Work function and density of states near the Fermi level, films with (10-10) faces that contain tin

Entries: 7 films with (10-10) faces that contain tin. For each, work function and density of states near the Fermi level as calculated with PBE (Quantum ESPRESSO). Structures relaxed beforehand with PBEsol.

| crystal | crystal structure | film | work function (eV) | DOS within 0.2 eV of the Fermi level (states/eV per atom) |
|---|---|---|---|---|
| CuAu2Sn(10-10) | – | 8 Å, Cu at the surface | 4.82 | 0.30 |
| AuSn(10-10) | – | 8 Å, Sn at the surface | 4.18 | 0.49 |
| ZnNiSn2(10-10) | – | 7 Å, Sn at the surface | 4.16 | 0.56 |
| Au2PdSn(10-10) | – | 8 Å, Pd at the surface | 5.05 | 0.41 |
| AgAu2Sn(10-10) | – | 8 Å, Ag at the surface | 4.41 | 0.41 |
| IrSn(10-10) | NiAs type | 10.4 Å | 4.38 | 0.46 |
| Al2NiCu2Sn(10-10) | – | 7 Å, Sn at the surface | 4.32 | 0.31 |

Au2PdSn(10-10) has the largest work function in the table, 5.05 eV. ZnNiSn2(10-10) has the smallest, 4.16 eV. Crystals with a larger work function mostly have a lower density of states near the Fermi level. Au2PdSn(10-10) and Al2NiCu2Sn(10-10) go against the trend. Work function: 5.05 eV and 4.32 eV. Density of states near the Fermi level: 0.41 states/eV per atom and 0.31 states/eV per atom, so the density of states near the Fermi level of Au2PdSn(10-10) is higher.